Using MACE 0.3.16, we computed the elastic constant C11, Debye temperature and elastic constant C44 of 16 crystals of space group P-6m2 at the MACE-MPA-0 level. The results are listed in the table.

| crystal | C11 (GPa) | elastic Debye temperature (K) | C44 (GPa) |
|---|---|---|---|
| Cr3WN4 | 459.90 | 607.3 | 119.61 |
| TiNb2N3 | 601.62 | 679.1 | 82.34 |
| Nb3CN2 | 528.93 | 584.9 | 81.93 |
| Mn4AlGaC2 | 254.09 | 534.2 | 78.20 |
| ErCo4Si | 222.37 | 370.8 | 70.69 |
| TaMoC2 | 539.50 | 474.9 | 65.81 |
| Ni2SnBi | 137.38 | 258.8 | 60.13 |
| Cu3Ru | 251.15 | 353.1 | 52.55 |
| In2Ni3Sn | 159.89 | 309.7 | 44.10 |
| Cr3Fe3Sn2 | 209.78 | 347.2 | 39.65 |
| ScZrAg6 | 116.07 | 239.6 | 35.19 |
| Ga2InCuO4 | 217.07 | 423.7 | 31.12 |
| Mn2TeSe | 77.52 | 236.9 | 28.00 |
| Ta3Mn3Sn2 | 171.56 | 223.8 | 26.11 |
| In3Pd8Bi | 165.61 | 180.3 | 10.76 |
| MgAg6P4 | 86.85 | 120.0 | 8.17 |

The elastic constant C44 and the Debye temperature are positively correlated: where the elastic constant C44 is higher, the Debye temperature is usually higher too. For Ni2SnBi and Ga2InCuO4 the trend is reversed: Ni2SnBi has the higher elastic constant C44 of the two (60.13 GPa against 31.12 GPa), while its Debye temperature is lower (258.8 K against 423.7 K). The 3 crystals that contain nitrogen have a mean elastic constant C44 of 94.63 GPa, compared with 42.34 GPa for the remaining crystals. With an elastic constant C44 of 119.61 GPa, Cr3WN4 stands at the upper end of the range, while MgAg6P4, at 8.17 GPa, marks the lower end.